### Calculated net spin moment per atom and mean nearest-neighbour distance for crystals that contain titanium

Using VASP 6.6.1 with PBEsol, we calculated the net spin moment per atom and mean nearest-neighbour distance of 7 crystals that contain titanium. The table summarises these values. The mean atomic mass is not a calculated result. It follows directly from the chemical formula.

\begin{tabular}{lrrrr}
\hline
crystal & structure & net moment per atom (μB) & mean atomic mass (u) & mean nearest-neighbour distance (Å) \\
\hline
TiMn2SnO6 & R3 & 0.000 & 37.24 & 1.991 \\
Zr2TiMoN4 & P3m1 & 0.033 & 47.79 & 2.212 \\
LaSc2TiO6 & P-3m1 & 0.099 & 37.27 & 2.082 \\
ZrHfTiMoO8 & P2 & 0.165 & 45.13 & 1.986 \\
HfTiN2 & P-6m2 & 0.167 & 63.59 & 2.192 \\
KTiPBr & R3m & 0.250 & 49.46 & 2.708 \\
SrTiMnSe4 & Imma & 0.714 & 72.33 & 2.556 \\
\hline
\end{tabular}

Crystals with a larger net spin moment per atom mostly have a higher mean atomic mass as well, although this is a tendency rather than a strict rule. An exception appears with LaSc2TiO6 and Zr2TiMoN4. The mean atomic mass of LaSc2TiO6 is lower (37.27 u, against 47.79 u for Zr2TiMoN4), even though LaSc2TiO6 has the larger net spin moment per atom (0.099 μB, against 0.033 μB). The net spin moment per atom ranges from 0.000 μB for TiMn2SnO6 up to 0.714 μB for SrTiMnSe4.

These calculations are silent on whether the crystals can be made in practice. Several of them may exist only on paper.